### Calculated lattice parameter a and net spin moment per atom of crystals of space group I4/mmm that contain silicon

The following table gathers 10 crystals of space group I4/mmm that contain silicon, together with their lattice parameter a and net spin moment per atom as calculated at the PBE+U level in VASP. The mean atomic mass is included for comparison. It follows from the formula rather than from any calculation.

```
crystal       a (Å)  net moment per atom (μB)  mean atomic mass (u)
BaEu2Ir4Si16  6.183                     0.593                  72.2
Eu2GaOs5Si8   6.145                     0.877                  96.8
Eu3Rh4Si16    6.138                     0.297                  57.3
Eu2Ru5Si9     6.115                     0.000                  66.4
BaEu2Cu4Si16  6.094                     0.614                  49.8
GdAl8Au4Si    6.020                     0.000                  84.9
EuRh2SiP      4.275                     0.000                  83.4
Eu2Cu6Si5     4.114                     0.000                  63.5
Gd3Ag4Si6     4.098                     1.652                  82.4
GdNi2Si3      3.947                     1.201                  59.8
```

A plot of the lattice parameter a against the net spin moment per atom would show the points scattered without a clear trend. Grouping the crystals gives the following means for the lattice parameter a: 4.688 Å for the 3 that contain gadolinium, and 5.581 Å for the remainder.